## Lattice parameter b, lattice parameter c and mean nearest-neighbour distance of crystals of space group P2/c from calculation

The following table gives the lattice parameter b, lattice parameter c and mean nearest-neighbour distance for 6 crystals of space group P2/c. These values come from LDA calculations carried out in Quantum ESPRESSO. No calculation enters the mean atomic mass, which is fixed by the chemical formula.

| crystal | b (Å) | mean atomic mass (u) | c (Å) | mean nearest-neighbour distance (Å) |
|---|---|---|---|---|
| ScTaO4 | 5.614 | 48 | 5.05 | 1.94 |
| YTaO4 | 5.348 | 56 | 5.24 | 1.97 |
| TaInO4 | 5.742 | 60 | 5.12 | 1.95 |
| LaTaO4 | 5.605 | 64 | 5.42 | 2.00 |
| YTaS4 | 6.472 | 66 | 6.39 | 2.42 |
| YTaSe4 | 6.794 | 98 | 6.69 | 2.55 |

Values of the lattice parameter b lie between 5.348 Å, for YTaO4, and 6.794 Å, for YTaSe4. The mean atomic mass mostly increases together with the lattice parameter b.

Compared with YTaO4, ScTaO4 has a larger lattice parameter b (5.614 Å against 5.348 Å) but a lower mean atomic mass (48 u against 56 u), contrary to the trend. Crystals that contain yttrium, 3 in number, have a mean lattice parameter b of 6.205 Å, whereas the others have one of 5.654 Å.